The mean nearest-neighbour distance and band gap reported here for 9 crystals that contain lithium are calculated values. They were obtained with the unnamed code, using r2SCAN.

```
crystal       structure  mean nearest-neighbour distance (Å)  band gap (eV)
NaLiTe2        P6_3/mmc                               2.9968            0.4
Li4Mg3Bi          Im-3m                               2.9752            0.0
LiYGe            P6_3mc                               2.7134            0.0
LiY2Si2          P4/mbm                               2.7030            0.0
Li5MoAsPN          Pmmm                               2.1831            0.0
LiTa2CuO6           R32                               1.9799            1.1
Li2MnN2           P-3m1                               1.9444            1.2
Li2NbVO6             R3                               1.8387            3.0
Ca2LiMg2B3N6       Fmmm                               1.6974            2.6
```

The band gaps and mean nearest-neighbour distances in the table are broadly anticorrelated: crystals with a larger band gap mostly show a smaller mean nearest-neighbour distance. One deviation from the trend is found when NaLiTe2 is compared with LiY2Si2: with a larger band gap (0.4 eV against 0.0 eV), NaLiTe2 nevertheless has a mean nearest-neighbour distance that is larger (2.9968 Å against 2.7030 Å).